**Table of work function and density of states near the Fermi level for films with (010) faces**

This section reports work function and density of states near the Fermi level of 8 films with (010) faces, computed with r2SCAN+SOC in the unnamed code. Structures were taken from a prior relaxation with PBEsol.

| crystal | crystal structure | film | work function (eV) | DOS within 0.2 eV of the Fermi level (states/eV per atom) |
|---|---|---|---|---|
| HfTi2NbN4(010) | C2/m | 6.1 Å | 3.2 | 0.498 |
| ZrPtGe2(010) | Pmn2_1 | 12.4 Å | 3.8 | 0.381 |
| MgAl5(010) | – | 7 Å, Al at the surface | 3.9 | 0.439 |
| W3Si5Ge(010) | Fmm2 | 13.7 Å | 4.3 | 0.388 |
| TaWSi4(010) | Cmmm | 11.9 Å | 4.3 | 0.347 |
| LiAuAsCl(010) | Pmmn | 9.5 Å | 4.7 | 0.123 |
| NiPtSi2(010) | Pmc2_1 | 17.3 Å | 4.7 | 0.394 |
| PtIrSiGe(010) | Pmc2_1 | 18.2 Å | 4.9 | 0.171 |

Crystals with a higher density of states near the Fermi level tend to have a smaller work function, though not in every case. NiPtSi2(010) and ZrPtGe2(010) do not follow this tendency. NiPtSi2(010) has the higher density of states near the Fermi level (0.394 states/eV per atom against 0.381 states/eV per atom), but its work function (4.7 eV) is larger than that of ZrPtGe2(010) (3.8 eV). For the 4 crystals in the table that contain silicon, the work function averages 4.5 eV. The remaining crystals average 3.9 eV. PtIrSiGe(010) has the largest work function in this set (4.9 eV). The smallest value is that of HfTi2NbN4(010) (3.2 eV).